Here I report calculated maximum zone-centre phonon frequency without LO shift, minimum optical phonon frequency and volume per atom for 8 crystals that contain sulfur. All values come from optPBE-vdW calculations carried out in VASP 6.6.1.

```
crystal,structure,"max. phonon at Γ, no LO shift (cm⁻¹)",min. optical phonon at Γ (cm⁻¹),volume per atom (Å³)
PbS2,Fd-3m,256,26.7,27.252
SnS2,Fd-3m,302,60.4,24.382
AlS,P6_3/mmc,486,18.5,22.552
Cu2HgGeS4,I-42m,341,39.0,20.925
Zn3Be2Se4S,I-4m2,525,50.1,20.585
TaS2,R3m,386,218.2,20.350
AlWS4,Cmmm,423,-143.8,19.484
Au2C2SN2O,Pm,2200,44.5,19.210
```

Crystals with a higher maximum zone-centre phonon frequency without LO shift tend to have a smaller volume per atom. Compare AlS and TaS2. The maximum zone-centre phonon frequency without LO shift of AlS is higher (486 cm⁻¹ against 386 cm⁻¹), but its volume per atom is larger (22.552 Å³ against 20.350 Å³), contrary to the tendency. I find the largest volume per atom for PbS2 and the smallest for Au2C2SN2O, at 27.252 Å³ and 19.210 Å³ respectively. The table lists the computed phonon frequencies, with imaginary ones written as negative values. A structure with such a frequency is not stable in the form I considered.